This section records the lattice parameter a and transverse speed of sound calculated for 10 crystals with the rock-salt structure. All values came from PW91 calculations carried out in VASP.

| crystal | a (Å) | transverse speed of sound (km/s) |
|---|---|---|
| GeSe | 5.669 | 2.8 |
| GeS | 5.441 | 3.3 |
| InN | 4.709 | 3.4 |
| ZrN | 4.598 | 4.6 |
| HfN | 4.538 | 3.4 |
| ScN | 4.515 | 6.1 |
| NbN | 4.458 | 3.9 |
| VN | 4.126 | 5.1 |
| AlN | 4.069 | 7.3 |
| SiC | 4.061 | 6.9 |

A smaller lattice parameter a was usually found in the crystals whose transverse speed of sound was higher. Compared with HfN, ZrN had a higher transverse speed of sound, 4.6 km/s against 3.4 km/s, and yet a larger lattice parameter a, 4.598 Å against 4.538 Å, contrary to the tendency. Of the crystals in the table, AlN had the highest transverse speed of sound, at 7.3 km/s, and GeSe the lowest, at 2.8 km/s.